Elastic constant C13, maximum zone-centre phonon frequency without LO shift and Debye temperature of crystals of space group R3m that contain oxygen

Below are 9 crystals of space group R3m that contain oxygen with their elastic constant C13, maximum zone-centre phonon frequency without LO shift and Debye temperature, each calculated with MACE-MPA-0 using MACE.

```
crystal      C13 (GPa)  max. phonon at Γ, no LO shift (cm⁻¹)  elastic Debye temperature (K)
AlGaO3           104.7                                730.59                          692.0
CdCu3SiSnO8       94.7                                935.86                          333.6
AlCuO2            80.7                                781.63                          402.8
Mg2Zn2HgO5        70.0                                585.68                          340.1
Ca2Zn2CdO5        60.3                                529.76                          282.8
SrTiO3            55.7                                545.91                          515.8
NaCu3SO           43.1                                560.18                          143.8
BaTiO3            30.6                                539.80                          407.9
SrHfO2            23.9                                536.39                          233.3
```

AlGaO3 has the highest elastic constant C13 in the table (104.7 GPa), and SrHfO2 has the lowest (23.9 GPa). As a rule, a higher elastic constant C13 goes with a higher maximum zone-centre phonon frequency without LO shift in this table. One exception: Ca2Zn2CdO5 has a higher elastic constant C13 than NaCu3SO (60.3 GPa against 43.1 GPa), while its maximum zone-centre phonon frequency without LO shift is lower (529.76 cm⁻¹ against 560.18 cm⁻¹).